The calculated elastic constant C33 and bulk modulus of a set of crystals of four elements

Using PBE in the unnamed code, we calculated the elastic constant C33 and bulk modulus of 9 crystals of four elements, and the results are collected in the table below. Mean atomic masses come straight from the formulae rather than from the calculations.

```
crystal     structure  C33 (GPa)  mean atomic mass (u)  bulk modulus (GPa)
Cs2RbGe3I9      P-3m1       28.5                 114.1                  18
TiTa2NbC4         R3m      532.4                  68.8                 297
Zn3CdSe2S2       P3m1      113.2                  66.3                  57
ZrTi2Pb3O9       P4mm       37.6                  63.5                  59
ScAlIn2N4       P-42m      173.7                  44.7                 142
Y2ScGaN4       I4/mmm      244.6                  43.6                 159
Al4AsPS3        P-6m2      100.6                  34.4                  75
Ti2AlCuO6          R3      280.8                  28.2                 186
Mg4Si3SnN8       P3m1      264.3                  25.8                 137
```

As a loose trend, the bulk modulus is higher in those crystals whose elastic constant C33 is higher. The comparison of Zn3CdSe2S2 with ZrTi2Pb3O9 goes against the trend. With 113.2 GPa to 37.6 GPa, Zn3CdSe2S2 has the higher elastic constant C33, but with 57 GPa to 59 GPa, its bulk modulus is the lower of the two.